Calculated values: band gap, mean nearest-neighbour distance and density of crystals that contain silicon

The table below lists the band gap, mean nearest-neighbour distance and density of 8 crystals that contain silicon, calculated with HSE06 in the unnamed plane-wave code. Values of the mean atomic mass come from the chemical formula alone and are not outputs of the calculations.

| crystal | structure | mean atomic mass (u) | band gap (eV) | mean nearest-neighbour distance (Å) | density (g/cm³) |
|---|---|---|---|---|---|
| SiO2 | C222_1 | 20 | 7.38 | 1.606 | 2.147 |
| Mg2SiGeO6 | C2/m | 25 | 5.72 | 1.866 | 4.749 |
| AlCo2Si2 | P-3m1 | 40 | 0.00 | 2.260 | 5.628 |
| Si3Ge4Sn | P-43m | 62 | 0.78 | 2.448 | 4.446 |
| CdAgAuSiS4 | I-4 | 72 | 1.65 | 2.294 | 5.355 |
| TiTaSi | P-62m | 86 | 0.00 | 2.562 | 9.145 |
| W2SiGe3 | Amm2 | 102 | 0.00 | 2.636 | 11.679 |
| Pt4Si3Ge5 | P-43m | 102 | 0.00 | 2.540 | 9.883 |

In most cases, a crystal with a higher density than another has the smaller band gap of the two. Against this tendency, the band gap of Mg2SiGeO6 is larger than that of Si3Ge4Sn, 5.72 eV as opposed to 0.78 eV, even though Mg2SiGeO6 has the higher density of the two (4.749 g/cm³ as opposed to 4.446 g/cm³).